**Calculated band gaps of crystals of space group I-4 that contain arsenic**

Calculated values of band gaps follow for 10 crystals of space group I-4 that contain arsenic. Method: mBJ. Program: VASP. Crystal structures were relaxed with r2SCAN before these calculations. Mean atomic mass is not a calculated result. It follows from the formula.

| crystal | mean atomic mass (u) | band gap (eV) |
|---|---|---|
| GaIn4As5 | 90.4 | 0.7 |
| InAsS4 | 53.0 | 2.9 |
| ZnCdSn2As4 | 89.4 | 0.5 |
| GaAsS4 | 45.5 | 2.7 |
| Cd2GeSnAs4 | 89.5 | 0.4 |
| MgZnSn2As4 | 78.3 | 1.0 |
| Cd2GePbAs4 | 100.5 | 0.0 |
| Cd2SiGeAs4 | 78.2 | 1.0 |
| MgHgPb2As4 | 117.4 | 0.0 |
| AlAsS4 | 38.4 | 2.5 |

Along AlAsS4 2.5 eV, GaAsS4 2.7 eV, InAsS4 2.9 eV only one element changes, moving down its group. Each step raises the band gap. Broadly, as the mean atomic mass rises here, the band gap falls.

InAsS4 goes against this. Its mean atomic mass is higher than that of AlAsS4 (53.0 u against 38.4 u), yet its band gap is larger (2.9 eV against 2.5 eV). Mean band gap: 2.7 eV for the 3 crystals that contain sulfur, 0.5 eV for the rest.